### Defect formation energy and maximum shift of a host atom of point defects in crystals that contain chlorine

Below are 9 point defects in crystals that contain chlorine with their defect formation energy and maximum shift of a host atom. I computed every value in GPAW at the PBE level.

| crystal | crystal structure | defect | defect formation energy (eV) | max. shift of a host atom (Å) |
|---|---|---|---|---|
| Bi4BrCl3O4 | Amm2 | Br interstitial, cell of 25 atoms | 1.979 | 2.6 |
| ZrBrCl | P4/nmm | Cl vacancy, cell of 23 atoms | 0.304 | 0.8 |
| Li2BrCl | R-3m | Cl-on-Br antisite, cell of 28 atoms | -0.479 | 0.1 |
| Li5CuCl6 | P3m1 | Cl vacancy (site 4 of 6), cell of 35 atoms | 4.202 | 0.6 |
| Li2ReCl6 | – | Re-on-Li antisite, sheet, cell of 36 atoms | 5.716 | 0.2 |
| Tl3Br2Cl | P-6m2 | Cl vacancy, −2.4% biaxial strain in the (0001) plane, cell of 23 atoms | 3.077 | 0.2 |
| Li4BrCl3 | Cmmm | Li vacancy (next to 1 Br and 5 Cl), cell of 31 atoms | 4.312 | 0.2 |
| CsRbZrCl6 | F-43m | Li interstitial, cell of 37 atoms | -0.509 | 0.1 |
| NaAgCl2 | P2/m | Cl vacancy (site 3 of 4), cell of 23 atoms | 2.638 | 1.0 |

Across this table, the defect formation energy shows no clear dependence on the maximum shift of a host atom. For the defects, the charge is zero and the reference for exchanged atoms is the pure elements.